## Table of defect formation energy, outward shift of the neighbours and maximum shift of a host atom for oxygen vacancies

Listed are 8 oxygen vacancies with their defect formation energy, outward shift of the neighbours and maximum shift of a host atom, all calculated with PBEsol as implemented in Quantum ESPRESSO.

```
crystal	crystal structure	defect	defect formation energy (eV)	mean outward shift of neighbours (Å)	max. shift of a host atom (Å)
BaSrNb2O6	P4/mmm	O vacancy (site 3 of 3), cell of 29 atoms	6.3	0.006	0.05
ZrHf3O8	I-42m	O vacancy (site 1 of 2), cell of 23 atoms	6.2	-0.050	0.17
Zr3HfO8	Amm2	O vacancy (site 4 of 6), cell of 23 atoms	6.0	-0.044	0.10
LaYNb2O8	C2	O vacancy (site 1 of 4), cell of 23 atoms	5.8	0.028	0.18
Ti3NbO8	Pmm2	O vacancy (site 6 of 6), cell of 23 atoms	5.4	0.024	0.15
SrTiO3	cubic perovskite	O vacancy, cell of 39 atoms	5.4	0.070	0.10
GeSnO4	Cmmm	O vacancy (next to 2 Ge and 1 Sn), cell of 23 atoms	3.8	-0.172	0.76
GaInO3	R32	O vacancy (next to 2 Ga and 2 In), cell of 39 atoms	3.4	-0.084	0.34
```

As a rule, though not strictly, the maximum shift of a host atom falls as the defect formation energy rises in this table. The O vacancy in ZrHf3O8 and the O vacancy in SrTiO3 go against this tendency: the O vacancy in ZrHf3O8 has the higher defect formation energy (6.2 eV against 5.4 eV), yet its maximum shift of a host atom is larger (0.17 Å against 0.10 Å). Defect energies are given for neutral defects, with atoms exchanged with the pure elements.